**Films that contain carbon: band gap and electron affinity**

Listed below are 7 films that contain carbon with their band gap and electron affinity, as obtained from PBEsol calculations in SIESTA. Prior to these calculations, all structures were relaxed with r2SCAN.

```
crystal,crystal structure,film,band gap (eV),electron affinity (eV)
Si3C(11-20),P3m1,8.4 Å,0.21,4.4
LaBC(100),I4mm,9.9 Å,0.41,1.7
SnC(110),zinc blende,"7.1 Å, H-capped",2.15,2.4
Al2CO(11-20),P-6m2,8.6 Å,2.32,2.8
SiC(11-20),wurtzite,"7.7 Å, H-capped",2.92,2.2
BaMgC2O6(11-20),R-3m,10.1 Å,3.83,2.3
CO2(100),P4_12_12,6.0 Å,4.65,3.6
```

The band gap ranges from 0.21 eV for Si3C(11-20) to 4.65 eV for CO2(100). When the crystals are ordered by electron affinity, the values of the band gap show no clear trend. Of the crystals listed, 3 contain oxygen. Their mean band gap is 3.60 eV, against 1.42 eV for the remaining entries.